Calculated lattice parameter a, Drude plasma energy and minimum optical phonon frequency of crystals of the Cu3Au type

The table below lists the lattice parameter a, Drude plasma energy and minimum optical phonon frequency of 6 crystals of the Cu3Au type, as calculated with PBEsol in the unnamed code.

| crystal | a (Å) | Drude plasma energy (eV) | min. optical phonon at Γ (cm⁻¹) |
|---|---|---|---|
| TiNi3 | 3.5586 | 2.5 | 206.41 |
| TiPt3 | 3.8995 | 2.6 | 105.19 |
| TiPd3 | 3.8673 | 2.6 | 143.76 |
| Al3Mo | 3.9065 | 5.6 | 206.35 |
| Nb3Ag | 4.1039 | 6.3 | 142.79 |
| TaW3 | 4.0422 | 7.1 | 99.08 |

The values of Drude plasma energy are bounded by those of TaW3 and TiNi3, at 7.1 eV and 2.5 eV respectively. In general, the higher the Drude plasma energy, the larger the lattice parameter a, with some exceptions. This does not hold for TaW3 and Nb3Ag. The Drude plasma energy is 7.1 eV for TaW3 and 6.3 eV for Nb3Ag, while the lattice parameter a is 4.0422 Å and 4.1039 Å, so the lattice parameter a of TaW3 is smaller. A distinction can be drawn between the 3 crystals that contain titanium, with a mean Drude plasma energy of 2.6 eV, and the rest, with 6.3 eV.